This table contains minimum direct gaps of 14 crystals that contain gold, computed at the r2SCAN level with GPAW. The mean atomic mass is derived from the chemical formula rather than from the calculations.

| crystal | mean atomic mass (u) | minimum direct gap (eV) |
|---|---|---|
| Rb3AuGe4 (Pmmn) | 92.99 | 1.2 |
| CsAuI3 (I4/mmm) | 142.12 | 0.8 |
| KAuCl4 (P2_1/c) | 62.98 | 1.6 |
| CsAuSe (Cmcm) | 136.28 | 2.3 |
| Au2S (Pn-3m) | 142.00 | 2.4 |
| Y3Au3Sb4 (I-43d) | 134.47 | 0.9 |
| BaAu2O4 (I4_1/a) | 85.04 | 1.9 |
| KAuH2S2 (Pm) | 50.37 | 1.7 |
| K2YAuCl6 (Fm-3m) | 57.68 | 3.1 |
| CaAu2O4 (I4_1/a) | 71.14 | 2.0 |
| InAuO2 (R-3m) | 85.95 | 1.3 |
| CuAuRe2O8 (I-4) | 63.41 | 0.8 |
| LiAuH2S2 (Pm) | 45.01 | 1.1 |
| KAuC2N2 (R-3) | 48.02 | 2.9 |

Across the table, the minimum direct gap shows no clear dependence on the mean atomic mass. A similar mean atomic mass, 142.12 u for CsAuI3 and 142.00 u for Au2S, is accompanied by a clearly different minimum direct gap: 0.8 eV and 2.4 eV respectively. Among the listed crystals, 4 contain potassium. Their mean minimum direct gap is 2.3 eV, compared with 1.5 eV for the rest.